On the mean nearest-neighbour distance and surface energy of films with (10-10) faces

For 19 films with (10-10) faces we list here the mean nearest-neighbour distance and surface energy, which were obtained from calculations with PET-OMAD-S, carried out in UPET.

| crystal | crystal structure | film | mean nearest-neighbour distance (Å) | surface energy (J/m²) |
|---|---|---|---|---|
| GaAs(10-10) | wurtzite | 13.8 Å | 2.4277 | 0.6 |
| BN(10-10) | wurtzite | 11.0 Å | 1.5087 | 2.3 |
| MoB2(10-10) | P6_3/mmc | 7.6 Å | 1.8932 | 3.1 |
| Sr5Mg(10-10) | R32 | 8.1 Å | 3.5644 | 0.3 |
| AlInO3(10-10) | P6_3/mmc | 11.3 Å | 1.9140 | 1.1 |
| HfC(10-10) | P6_3mc | 9.8 Å | 2.1382 | 2.0 |
| ZrTi2N3(10-10) | P-3m1 | 10.6 Å | 2.0393 | 2.9 |
| MgPb3S4(10-10) | R-3m | 5.8 Å | 2.5871 | 0.5 |
| NiAg(10-10) | R-3m | 3.9 Å | 2.4630 | 1.5 |
| Hf2CN(10-10) | R-3m | 5.5 Å | 2.0799 | 3.5 |
| YF3(10-10) | P-3m1 | 17.0 Å | 2.2161 | 0.4 |
| MgSn2Br6(10-10) | P-31m | 6.1 Å | 2.6903 | 0.2 |
| PtTeSe(10-10) | P-3m1 | 6.8 Å | 2.5633 | 0.5 |
| TaGeC2(10-10) | P6_3mc | 14.1 Å | 1.9912 | 1.8 |
| MgZnSe2(10-10) | P6_3mc | 3.6 Å | 2.3927 | 0.3 |
| Zn(10-10) | hcp | 6.9 Å | 2.6174 | 0.7 |
| K(10-10) | P6_3/mmc | 4.1 Å | 4.5424 | 0.1 |
| Ti2VCN2(10-10) | P-3m1 | 10.4 Å | 1.9876 | 3.1 |
| ZrHfC2(10-10) | R-3m | 3.8 Å | 2.1547 | 2.9 |

The largest mean nearest-neighbour distance in the table belongs to K(10-10) and the smallest to BN(10-10), the two values being 4.5424 Å and 1.5087 Å. Comparing the mean nearest-neighbour distance with the surface energy, one finds that a larger mean nearest-neighbour distance goes with a lower surface energy in most of the table. Compare ZrHfC2(10-10) and AlInO3(10-10). Although the mean nearest-neighbour distance of ZrHfC2(10-10) is larger (2.1547 Å against 1.9140 Å), its surface energy (2.9 J/m²) is higher than the 1.1 J/m² of AlInO3(10-10). A similar mean nearest-neighbour distance does not imply a similar surface energy, as MoB2(10-10) and AlInO3(10-10) show: their mean nearest-neighbour distances of 1.8932 Å and 1.9140 Å nearly coincide, while their surface energies are 3.1 J/m² and 1.1 J/m².